Calculated maximum shift of a host atom and outward shift of the neighbours for molybdenum vacancies in crystals that contain molybdenum

I ran r2SCAN+rVV10 calculations in the unnamed plane-wave code for 10 molybdenum vacancies in crystals that contain molybdenum, and the table gives their maximum shift of a host atom and outward shift of the neighbours.

| crystal | crystal structure | defect | max. shift of a host atom (Å) | mean outward shift of neighbours (Å) |
|---|---|---|---|---|
| TaMoSe4 | Cm | Mo vacancy, cell of 35 atoms | 0.5 | -0.171 |
| CoMoTeO6 | – | Mo vacancy, sheet, cell of 35 atoms | 1.8 | -0.149 |
| ReMo3Te8 | Pmm2 | Mo vacancy (site 3 of 3), cell of 23 atoms | 0.2 | -0.070 |
| Mo4Te7Se | Cm | Mo vacancy (site 4 of 4), cell of 23 atoms | 0.4 | -0.031 |
| TiMo8 | I4/mmm | Mo vacancy (next to 6 Mo and 2 Ti), cell of 26 atoms | 0.1 | -0.031 |
| Mo | bcc | Mo vacancy, cell of 31 atoms | 0.0 | -0.011 |
| WMo3Te5S3 | Cm | Mo vacancy (site 1 of 3), cell of 23 atoms | 0.4 | -0.008 |
| WMoTe3S | P3m1 | Mo vacancy, cell of 23 atoms | 0.2 | -0.006 |
| WMo7N8 | Pmm2 | Mo vacancy (site 5 of 5), cell of 31 atoms | 0.1 | -0.001 |
| MoS2 | P6_3/mmc | Mo vacancy, cell of 23 atoms | 0.0 | 0.005 |

The outward shift of the neighbours is largest for the Mo vacancy in MoS2 (0.005 Å) and smallest for the Mo vacancy in TaMoSe4 (-0.171 Å). The outward shift of the neighbours and the maximum shift of a host atom tend to move in opposite directions in this set. An exception to this is the Mo vacancy in WMo3Te5S3. Its outward shift of the neighbours (-0.008 Å) is larger than that of the Mo vacancy in TiMo8 (-0.031 Å), yet its maximum shift of a host atom (0.4 Å) is larger than the 0.1 Å of the Mo vacancy in TiMo8. Averaged over the 3 crystals that contain sulfur, the outward shift of the neighbours is -0.003 Å. For the rest it is -0.066 Å.